For 15 crystals that contain potassium, the mean nearest-neighbour distance and band gap were calculated with PBEsol using VASP, and the results are collected in the table below.

```
crystal           structure  mean nearest-neighbour distance (Å)  band gap (eV)
RbK2Cl3              I4/mmm                                3.128           4.99
K7LiS4                P-43m                                3.067           2.31
KGaSnO4                P6_3                                1.992           2.28
KTaO3                  Cmmm                                2.132           2.13
KAgO                 I4/mmm                                2.245           1.54
KGe2BiO6              I-42m                                2.033           1.17
KZnP                  P-6m2                                2.701           0.83
K3AuGe4                Pmmn                                2.831           0.72
K5NaAu2O2            I4/mmm                                2.694           0.64
K2LiAs             P6_3/mmc                                3.092           0.44
KGeI3      cubic perovskite                                3.135           0.19
KSb2                   C2/m                                3.099           0.00
K6I3N                 Fm-3m                                3.016           0.00
K2AgAs             P6_3/mmc                                3.037           0.00
KInH2S2                  Pm                                1.882           0.00
```

There is no obvious connection between the mean nearest-neighbour distance and the band gap of these crystals. The mean nearest-neighbour distance ranges from 1.882 Å for KInH2S2 to 3.135 Å for KGeI3.